**Mean nearest-neighbour distance, minimum direct gap and density of crystals that contain arsenic**

The mean nearest-neighbour distance, minimum direct gap and density given below for 10 crystals that contain arsenic were obtained from revTPSS calculations performed with VASP 6.6.1.

| crystal | structure | mean nearest-neighbour distance (Å) | minimum direct gap (eV) | density (g/cm³) |
|---|---|---|---|---|
| Na3AsS4 | I-43m | 2.45 | 1.711 | 2.57 |
| CaCdAsBr | Pmm2 | 2.70 | 1.618 | 3.60 |
| Ga2AsP | P-4m2 | 2.40 | 1.197 | 4.73 |
| Ga3AlAs4 | P-43m | 2.46 | 0.980 | 4.87 |
| Al2Ga2InAs5 | Cm | 2.47 | 0.960 | 4.74 |
| CaZn2As2 | P-3m1 | 2.61 | 0.610 | 5.20 |
| AlBAs2 | Pmn2_1 | 2.17 | 0.423 | 4.34 |
| AlIn2SbAs2 | Imm2 | 2.56 | 0.339 | 5.11 |
| BeSnAs2 | R3m | 2.39 | 0.297 | 5.16 |
| In2AsP | P-4m2 | 2.59 | 0.196 | 5.12 |

In most cases, a crystal whose minimum direct gap is larger has a density that is lower. The trend does not hold for Ga3AlAs4 and AlBAs2. The minimum direct gap is larger for Ga3AlAs4 (0.980 eV) than for AlBAs2 (0.423 eV), but the density of Ga3AlAs4, 4.87 g/cm³, is higher than the 4.34 g/cm³ of AlBAs2.

Another such case involves CaZn2As2 and AlIn2SbAs2. Here CaZn2As2 has the larger minimum direct gap (0.610 eV versus 0.339 eV), whereas its density (5.20 g/cm³) is higher than that of AlIn2SbAs2 (5.11 g/cm³). The values of density span the interval between 2.57 g/cm³, for Na3AsS4, and 5.20 g/cm³, for CaZn2As2.